**Table of crystals of four elements with their computed density, mean nearest-neighbour distance and bulk modulus**

Each row is one of 6 crystals of four elements, and the columns give the density, mean nearest-neighbour distance and bulk modulus. The numbers are calculated, using PBE as implemented in GPAW 26.7.0.

```
crystal     structure  density (g/cm³)  mean nearest-neighbour distance (Å)  bulk modulus (GPa)
KNaTa2O6       P4/mmm            6.718                                2.162                 191
LuYP2O8         I-4m2            5.196                                1.688                 137
Ca3Ag3AsP2        P-6            5.170                                2.785                  65
Tl2SnAs2S6        P-3            4.880                                2.481                  24
GaCuAsCl           Cc            4.152                                2.352                  24
NaLi4Ag3S4      P-43m            3.755                                2.611                  47
```

The density spans from 3.755 g/cm³ for NaLi4Ag3S4 up to 6.718 g/cm³ for KNaTa2O6. If you sort by density, the bulk modulus tends to climb along with it. It is a tendency, not a strict rule.

Tl2SnAs2S6 and NaLi4Ag3S4 go against the trend. Tl2SnAs2S6 has the higher density of the two (4.880 g/cm³ versus 3.755 g/cm³), but its bulk modulus of 24 GPa is lower than the 47 GPa we get for NaLi4Ag3S4. LuYP2O8 (5.196 g/cm³) and Ca3Ag3AsP2 (5.170 g/cm³) are close in density. In bulk modulus they are clearly apart, at 137 GPa and 65 GPa.